The table lists 14 point defects in crystals that contain niobium with their defect formation energy and maximum shift of a host atom. All values were calculated with PBE in GPAW.

```
crystal   crystal structure                                                             defect  defect formation energy (eV)  max. shift of a host atom (Å)
NbAl6Mo              P4/mmm                                   O interstitial, cell of 33 atoms                          −1.6                            0.2
NbSF2                P4/mmm                                   S interstitial, cell of 33 atoms                          −0.4                            0.7
Nb3Ge                 Pm-3n                                   H interstitial, cell of 33 atoms                          −0.3                            0.1
TaNb3C4               P-6m2                  Ta-on-Nb antisite (site 2 of 2), cell of 32 atoms                           0.0                            0.0
TaNb2C3               P-3m1                                Nb-on-Ta antisite, cell of 24 atoms                           0.1                            0.0
TaNbO5                 Pmm2                                Nb-on-Ta antisite, cell of 28 atoms                           0.4                            0.0
TaNbC2                P-6m2                                   H interstitial, cell of 37 atoms                           1.1                            0.1
NbSe2                     –                                Nb vacancy, sheet, cell of 35 atoms                           1.1                            0.1
NbGaC2               P6_3mc                C vacancy (next to 1 Ga and 3 Nb), cell of 31 atoms                           1.4                            0.2
NbH2               fluorite                                       Nb vacancy, cell of 23 atoms                           1.7                            0.0
TaNbAl6                C2/m  Ta-on-Al antisite (next to 8 Al, 3 Nb and 1 Ta), cell of 24 atoms                           1.8                            0.0
NbGe2                P6_222                                Ge-on-Nb antisite, cell of 27 atoms                           2.4                            0.2
Nb3Rh                 Pm-3n                                       Nb vacancy, cell of 31 atoms                           2.5                            0.2
Ta3NbO10               Amm2                          O vacancy (site 1 of 6), cell of 27 atoms                           6.0                            0.2
```

The defect formation energy spans a range from −1.6 eV for the O interstitial in NbAl6Mo to 6.0 eV for the O vacancy in Ta3NbO10. Here the defect formation energy does not follow the maximum shift of a host atom in any clear way. The defects are neutral. Their energies refer to atoms exchanged with the pure elements.